We worked through 12 crystals of space group Cmcm in Quantum ESPRESSO 7.5, computing the volume per atom, density and maximum atomic spin moment of each with PBEsol, and the results went into the table below.

```
crystal  volume per atom (Å³)  density (g/cm³)  max. spin moment of an atom (μB)
MnSO4                   12.04             3.47                             4.093
LiVMnO4                 10.93             3.84                             3.855
LiVFeO4                 10.51             4.01                             3.329
NaCoF3                  11.17             4.13                             2.547
NaNiF3                  11.06             4.16                             1.642
MnSeO4                  13.04             4.20                             3.991
CaRhO3                  10.96             5.79                             0.453
VSe                     16.65             6.48                             1.949
VTe                     20.73             7.15                             1.896
AlFeCo2                 11.15             7.47                             2.772
FeTe                    17.42             8.74                             1.393
HfMnSi                  14.61             9.91                             1.346
```

We saw density run against maximum atomic spin moment in the main, so that a larger maximum atomic spin moment usually went with a lower density. An exception we marked was AlFeCo2. Its maximum atomic spin moment of 2.772 μB was larger than the 1.642 μB of NaNiF3, but its density of 7.47 g/cm³ came out higher than the 4.16 g/cm³ of NaNiF3. The 4 crystals that contain manganese had a mean maximum atomic spin moment of 3.321 μB, compared with 1.998 μB for the others. Looking down the maximum atomic spin moment column, MnSO4 came out on top with 4.093 μB, while CaRhO3 was at the other end with 0.453 μB.